## Table of volume per atom and density for crystals that contain sulfur

Here we collect the volume per atom and density of 9 crystals that contain sulfur. The values come from calculations with PBEsol, run in SIESTA. The formula alone gives the mean atomic mass. No calculation is needed for it.

| crystal | structure | volume per atom (Å³) | mean atomic mass (u) | density (g/cm³) |
|---|---|---|---|---|
| Cd2TeS | R3m | 29.40 | 96.12 | 5.43 |
| Co3S4 | Fd-3m | 13.86 | 43.58 | 5.22 |
| KOs2S6 | Fd-3m | 23.15 | 67.99 | 4.88 |
| V2S5 | I4/mmm | 28.36 | 37.45 | 2.19 |
| MnZnCdS3 | Imm2 | 21.37 | 54.82 | 4.26 |
| InAgSO | P3m1 | 19.46 | 67.69 | 5.78 |
| Mg3ZnS4 | Cmmm | 17.35 | 33.32 | 3.19 |
| Zn4SeS3 | P3m1 | 20.39 | 54.58 | 4.45 |
| InS | zinc blende | 30.68 | 73.44 | 3.97 |

Of all crystals here, InS has the largest volume per atom, with 30.68 Å³. At the other end is Co3S4, with 13.86 Å³. The mean atomic mass tends to follow the volume per atom. When the volume per atom is larger, the mean atomic mass is mostly higher. V2S5 and InAgSO go against this trend. V2S5 has the larger volume per atom of the two, 28.36 Å³ against 19.46 Å³. Yet its mean atomic mass is lower: 37.45 u against 67.69 u.